# Crystals of two elements: calculated transverse speed of sound and bulk modulus

For each of 8 crystals of two elements, the transverse speed of sound and bulk modulus were calculated using rigid-ion Morse as implemented in LAMMPS 22 Jul 2025, and the results are collected in the following table.

```
crystal  structure  transverse speed of sound (km/s)  bulk modulus (GPa)
Al2O3         R-3c                               5.8                 275
ZrO2        Pca2_1                               5.1                 283
GeO2          C2/m                               4.4                 222
SrO       P6_3/mmc                               1.8                  57
TiO2          Pa-3                               4.9                 239
Al2O3          R3m                               4.9                 246
ZrO2      I4_1/amd                               3.8                 201
SiO2           R32                               3.4                  65
```

The values of bulk modulus span the interval between 57 GPa, for SrO, and 283 GPa, for ZrO2 (Pca2_1). On the whole, the transverse speed of sound tends to be higher where the bulk modulus is higher. ZrO2 (Pca2_1) and Al2O3 (R-3c) depart from this trend: ZrO2 (Pca2_1) has the higher bulk modulus (283 GPa against 275 GPa), yet its transverse speed of sound is lower (5.1 km/s against 5.8 km/s).